### Net spin moment per atom, degree of spin polarisation near the Fermi level and Fermi velocity of crystals of the CsCl type

This memo covers 9 crystals of the CsCl type. Their net spin moment per atom, degree of spin polarisation near the Fermi level and Fermi velocity come from PW91 calculations run in FLEUR and are given in the table that follows. Structural relaxation was done separately, with PBEsol, ahead of the calculations reported here.

\begin{tabular}{lrrr}
\hline
crystal & net moment per atom (μB) & degree of spin polarisation (\%) & mean Fermi velocity (×10⁵ m/s) \\
\hline
TiAu & 0.4 & 26 & 2.745 \\
InCo & 0.2 & 28 & 4.226 \\
CoRu & 0.8 & 50 & 3.296 \\
CoSi & 0.3 & 55 & 2.529 \\
VFe & 0.4 & 61 & 2.837 \\
CoOs & 0.7 & 63 & 3.111 \\
MnNi & 2.2 & 65 & 3.475 \\
FePt & 1.7 & 80 & 3.300 \\
FePd & 1.7 & 83 & 2.936 \\
\hline
\end{tabular}

The degree of spin polarisation near the Fermi level spans a range from 26 % for TiAu up to 83 % for FePd. In most rows, a larger net spin moment per atom is paired with a higher degree of spin polarisation near the Fermi level. Treat this as a tendency, not a rule. CoRu and VFe go against this tendency. The net spin moment per atom of CoRu (0.8 μB) is larger than that of VFe (0.4 μB), yet its degree of spin polarisation near the Fermi level (50 %) is lower than the degree of spin polarisation near the Fermi level of VFe (61 %).